In this exercise we look at 20 crystals of four elements. For each one, the mean nearest-neighbour distance, bulk modulus and Young's modulus were calculated with MACE-MPA-0, using MACE.

```
crystal	structure	mean nearest-neighbour distance (Å)	bulk modulus (GPa)	Young's modulus (GPa)
Cd2Pb3SeS4	R3m	2.87	53.3	47.38
Ba2CaPbO	P4/mmm	2.86	39.2	57.70
LiAgBrCl	P4/mmm	2.81	31.6	27.46
Al2Ga2Sb3P	R3m	2.57	54.5	68.59
CaAl8CdCo2	Cmmm	2.53	75.1	93.97
MnFe7Ni5Pt	P4mm	2.53	174.5	222.24
Mg2InCuSe4	P1	2.52	44.1	42.62
MnFeNi5Pd	P4/mmm	2.51	180.9	238.56
Ga2Fe3Co3Rh2	P4mm	2.51	192.1	229.48
MnFeNi9Pt	P3m1	2.50	206.0	244.93
LaY2ScO6	R3	2.20	128.6	156.06
Ga3SbPN	Cm	2.17	59.1	76.43
ZrHfCrN3	P3m1	2.17	231.4	289.62
SrCa2Ni3O6	Cmmm	2.10	83.8	138.61
MgMoPb2O6	C2/m	2.10	129.6	142.34
Li3NbGa3O8	R-3m	2.08	99.3	118.29
La3Al2FeO9	P4/mmm	2.07	186.5	277.31
Mg2Co3Ni3C2	P-4m2	2.04	159.4	186.92
Sc2ZnGeO6	P-6m2	1.95	134.0	114.20
Cu3PO4F3	R3	1.74	31.5	27.13
```

In most rows, the Young's modulus is higher when the bulk modulus is higher. This is a tendency rather than a strict rule. Compare Sc2ZnGeO6 and LaY2ScO6. Sc2ZnGeO6 has the higher bulk modulus, 134.0 GPa against 128.6 GPa. But its Young's modulus, 114.20 GPa, is lower than the 156.06 GPa of LaY2ScO6. Splitting the table helps here. The 5 crystals that contain iron average 242.50 GPa in Young's modulus, while the rest average 105.82 GPa. Reading down the Young's modulus column, ZrHfCrN3 has the highest value at 289.62 GPa, and Cu3PO4F3 has the lowest at 27.13 GPa.